# Table of minimum direct gaps for crystals of space group Pmm2 that contain oxygen

We calculated the minimum direct gaps of 9 crystals of space group Pmm2 that contain oxygen with PBEsol+U, using SIESTA. The table collects the results. Structure relaxation was done separately, with PBEsol. The mean atomic mass is not a calculated result. It follows from the formula.

| crystal | mean atomic mass (u) | minimum direct gap (eV) |
|---|---|---|
| ZrSnPb2O6 | 72.0 | 2.184 |
| KScTi2O6 | 27.6 | 3.549 |
| HfTiSn2O6 | 56.0 | 1.862 |
| HfSnPb2O6 | 80.8 | 2.239 |
| BaTi2SnO6 | 44.8 | 1.538 |
| TiSnPb2O6 | 67.7 | 1.954 |
| ZrTiPb2O6 | 64.9 | 2.556 |
| BaTi2PbO6 | 53.6 | 2.214 |
| KLaTi2O6 | 37.0 | 2.501 |

The minimum direct gap ranges from 1.538 eV for BaTi2SnO6 up to 3.549 eV for KScTi2O6. No clear link between the mean atomic mass and the minimum direct gap shows up in these rows. The minimum direct gap rises steadily down the group: TiSnPb2O6 1.954 eV, ZrSnPb2O6 2.184 eV, HfSnPb2O6 2.239 eV.